### Shear modulus and Poisson's ratio of crystals that contain zirconium: calculated values

The table below lists the shear modulus and Poisson's ratio of 10 crystals that contain zirconium, as they were calculated with PBEsol in the unnamed plane-wave code.

| crystal | structure | shear modulus (GPa) | Poisson's ratio |
|---|---|---|---|
| ZrTiPb2O6 | R3m | 33.7 | 0.384 |
| Zr2TiPdSi4 | Pm | 43.8 | 0.366 |
| KLaZrO4 | P4/nmm | 41.6 | 0.302 |
| ZrHfSe4 | P2_1/m | 33.2 | 0.296 |
| Zr3O2 | R-3c | 109.8 | 0.262 |
| Ba3Zr2PbO9 | P-3m1 | 84.2 | 0.262 |
| ZrTi5O6 | P-62m | 138.0 | 0.250 |
| ZrVN2 | P4/mmm | 156.2 | 0.246 |
| ZrHf2AlN | Cmc2_1 | 100.1 | 0.235 |
| ZrB2 | P6/mmm | 243.0 | 0.134 |

As a tendency, the shear modulus decreased across the table as the Poisson's ratio increased. An exception was found in Zr2TiPdSi4 and ZrHfSe4. Although the Poisson's ratio was higher for Zr2TiPdSi4 (0.366) than for ZrHfSe4 (0.296), the shear modulus of Zr2TiPdSi4 was higher: 43.8 GPa against 33.2 GPa.